Results for crystals of space group P3m1 that contain nitrogen: volumes per atom

Calculations with MACE-MPA-0 in MACE 0.3.16 gave the volumes per atom of the 8 crystals of space group P3m1 that contain nitrogen listed here. The mean atomic mass followed from the formula and was not part of the calculated results. It was not shown by calculations of this kind that all of these crystals can be made, and some exist only on paper.

| crystal | volume per atom (Å³) | mean atomic mass (u) |
|---|---|---|
| AlB2N3 | 7.430 | 15.1 |
| Al2In4As3N3 | 20.008 | 65.0 |
| Al3In3P2N4 | 16.029 | 45.3 |
| ZrTaW4N6 | 10.541 | 91.0 |
| CdSiSbN | 21.646 | 69.1 |
| AlInAsN | 19.175 | 57.7 |
| Cr4Mo4CN7 | 9.237 | 43.9 |
| ZrVN2 | 10.483 | 42.5 |

Of all entries, the volume per atom of CdSiSbN was largest (21.646 Å³), and that of AlB2N3 was smallest (7.430 Å³). A larger volume per atom generally went together with a higher mean atomic mass. Al2In4As3N3 was an exception when compared with ZrTaW4N6. Its volume per atom was larger, 20.008 Å³ against 10.541 Å³, and yet its mean atomic mass was lower, 65.0 u against 91.0 u. A similar volume per atom did not mean a similar mean atomic mass: ZrTaW4N6 and ZrVN2 had 10.541 Å³ and 10.483 Å³, yet 91.0 u and 42.5 u.